Using CP2K with LDA, the band gap, density and mean nearest-neighbour distance were calculated for 12 crystals of space group Pm. The table below shows what came out. Unlike the other columns, the mean atomic mass needs no calculation of this kind. We can work it out from the formula alone.

| crystal | band gap (eV) | density (g/cm³) | mean nearest-neighbour distance (Å) | mean atomic mass (u) |
|---|---|---|---|---|
| Hg2Pb2Te3Se | 0.1 | 8.3 | 2.808 | 159.7 |
| ZnHg3TeSe2S | 0.0 | 7.6 | 2.524 | 123.1 |
| Al5InSb2As4 | 0.7 | 4.4 | 2.491 | 66.1 |
| Si2Ge11Sn3 | 0.0 | 5.3 | 2.435 | 75.7 |
| AlGaIn2As2P2 | 0.3 | 4.8 | 2.433 | 67.3 |
| Mo2SeS3 | 0.7 | 5.8 | 2.406 | 61.2 |
| Ga3In3As5N | 0.0 | 5.8 | 2.318 | 78.5 |
| Al6As4PN | 0.0 | 3.6 | 2.236 | 42.2 |
| InBAsP | 0.0 | 5.2 | 2.177 | 57.9 |
| GaInAsN | 0.0 | 6.2 | 2.168 | 68.4 |
| AlIn3N4 | 0.5 | 6.4 | 2.008 | 53.4 |
| MgZnO2 | 1.8 | 4.3 | 1.956 | 30.4 |

The crystal with the highest density is Hg2Pb2Te3Se (8.3 g/cm³), and the one with the lowest density is Al6As4PN (3.6 g/cm³). Comparing any two crystals in the table, the one with the higher density will usually have the higher mean atomic mass too. This is a general pattern rather than a rule without exceptions.

AlIn3N4 does not follow this pattern. Its density of 6.4 g/cm³ is higher than the 5.3 g/cm³ of Si2Ge11Sn3, yet its mean atomic mass, 53.4 u, is lower than that of Si2Ge11Sn3 (75.7 u). At first it may seem odd that Si2Ge11Sn3 is less dense than AlIn3N4 while having heavier atoms. The explanation lies in the space each atom occupies: 23.514 Å³ in Si2Ge11Sn3 against 13.866 Å³ in AlIn3N4. Since density is mean atomic mass over volume per atom, this is enough to make Si2Ge11Sn3 the less dense crystal. We can split the table into two groups. The 3 crystals that contain selenium have an average density of 7.2 g/cm³, and the other crystals average 5.1 g/cm³.